### Films with (100) faces: net spin moment per atom, work function and density of states near the Fermi level

We calculated the net spin moment per atom, work function and density of states near the Fermi level of 11 films with (100) faces with PBE+rVV10L, using VASP. The results are listed below. Structure relaxation was done separately, with PBE, before these runs.

```
crystal            crystal structure                     film  net moment per atom (μB)  work function (eV)  DOS within 0.2 eV of the Fermi level (states/eV per atom)
Na2Mn3Al5Ge5(100)                  –  10 Å, Na at the surface                       0.5               2.345                                                       0.49
FeCo(100)                          –   8 Å, Fe at the surface                       2.2               4.160                                                       1.08
Mn3Cr2Al5Ge5(100)                  –  10 Å, Cr at the surface                       0.7               4.524                                                       0.54
Mn3Al5Fe2Ge5(100)                  –  10 Å, Fe at the surface                       0.7               4.572                                                       0.54
MnAlGe(100)                        –  10 Å, Mn at the surface                       0.8               4.634                                                       0.53
CrFeBP(100)                   Pmn2_1                    6.8 Å                       0.5               4.765                                                       0.69
AlCoNi3Pt(100)                     –  13 Å, Al at the surface                       0.6               4.803                                                       1.14
CoNi3PdPt(100)                     –  13 Å, Pd at the surface                       0.8               4.967                                                       1.40
Fe2Co3Pt(100)                      –   8 Å, Pt at the surface                       1.9               4.984                                                       1.07
CoNi3PtRu(100)                     –  13 Å, Ru at the surface                       0.8               5.134                                                       1.41
CoNi3Pt2(100)                      –  13 Å, Pt at the surface                       0.8               5.259                                                       1.39
```

There is a tendency for the density of states near the Fermi level to be higher when the work function is larger. MnAlGe(100) and FeCo(100) run counter to this tendency. The work function of MnAlGe(100) (4.634 eV) exceeds that of FeCo(100) (4.160 eV), whereas the density of states near the Fermi level of MnAlGe(100) (0.53 states/eV per atom) is lower than that of FeCo(100) (1.08 states/eV per atom). CrFeBP(100) and AlCoNi3Pt(100) have nearly the same work function, 4.765 eV and 4.803 eV, but clearly different densities of states near the Fermi level: 0.69 states/eV per atom and 1.14 states/eV per atom. For the 5 entries that contain platinum, the mean work function comes to 5.029 eV. The other entries average 4.167 eV. The work function is largest for CoNi3Pt2(100), at 5.259 eV, and smallest for Na2Mn3Al5Ge5(100), at 2.345 eV.